For 12 platinum vacancies, the table gives the outward shift of the neighbours and defect formation energy. The values come from calculations with PBEsol, carried out in the unnamed code.

```
crystal      crystal structure                                                                                         defect  mean outward shift of neighbours (Å)  defect formation energy (eV)
Al7AgPt5Ru2                R3m                                                     Pt vacancy (site 5 of 5), cell of 44 atoms                                  0.06                           1.8
PtS                   P4_2/mmc                         Pt vacancy, −0.75% biaxial strain in the (001) plane, cell of 31 atoms                                 -0.02                           1.1
AuPt                    P4/mmm                                                                   Pt vacancy, cell of 31 atoms                                 -0.04                           0.7
Pt7Ir                     Cmmm                                                     Pt vacancy (site 2 of 3), cell of 31 atoms                                 -0.05                           1.0
Pt5Rh3                  I4/mmm  Pt vacancy (next to 8 Pt and 4 Rh), −0.5% biaxial strain in the (001) plane, cell of 31 atoms                                 -0.06                           1.1
Pt                         fcc                                                                   Pt vacancy, cell of 26 atoms                                 -0.06                           0.9
La3Pt3Bi4                I-43d                                                                   Pt vacancy, cell of 39 atoms                                 -0.06                           1.1
Ti2NiPtSi2              Pmn2_1                                                                   Pt vacancy, cell of 23 atoms                                 -0.07                           3.0
Ga7Pt3                   Im-3m                                                                   Pt vacancy, cell of 39 atoms                                 -0.11                           2.4
PtSe2                        –                                                            Pt vacancy, sheet, cell of 35 atoms                                 -0.11                           3.3
PdPt7Si7Ge                  Pm                                                     Pt vacancy (site 1 of 7), cell of 31 atoms                                 -0.11                           2.1
Ti2VPt                 Heusler                                                                   Pt vacancy, cell of 31 atoms                                 -0.15                           4.7
```

At 4.7 eV, the defect formation energy of the Pt vacancy in Ti2VPt is the highest in the table. At the other end stands the Pt vacancy in AuPt, with 0.7 eV. Crystals with a higher defect formation energy tend to have a smaller outward shift of the neighbours. The tendency does not hold for the Pt vacancy in Al7AgPt5Ru2 and the Pt vacancy in Pt. Although the defect formation energy is higher for the Pt vacancy in Al7AgPt5Ru2, at 1.8 eV compared with 0.9 eV, its outward shift of the neighbours of 0.06 Å is larger than the -0.06 Å of the Pt vacancy in Pt. All defects considered here carry no charge. Their energies are given for exchange of atoms with the pure elements.